### Calculated band gaps for crystals that contain aluminium

We run r2SCAN0 calculations in VASP on 9 crystals that contain aluminium and collect their band gaps in the table below. The geometry comes from another method: we relax each crystal structure with HSE06 before computing anything else. The formula alone fixes the mean atomic mass, so that column needs no calculation.

```
crystal	band gap (eV)	mean atomic mass (u)
AlCuO2 (R-3m)	4.49	30.63
AlGaTeS2 (P4_3)	4.17	57.69
AlGaTeS2 (Pmm2)	4.12	57.69
AlGaTeS2 (Cc)	3.88	57.69
AlWO4 (C2/m)	3.31	45.80
Zn2AlCuTe4 (I-42m)	3.09	91.46
Zn2AlCuTe4 (I-4)	2.98	91.46
Al4InSb4P (I-4)	2.55	74.08
Al2PN (Cm)	1.79	24.74
```

If we plot mean atomic mass against band gap for these crystals, we get no clear pattern. If we split the table, the 3 crystals that contain sulfur average 4.06 eV in band gap, while the rest average 3.04 eV. The band gap runs from 1.79 eV for Al2PN up to 4.49 eV for AlCuO2.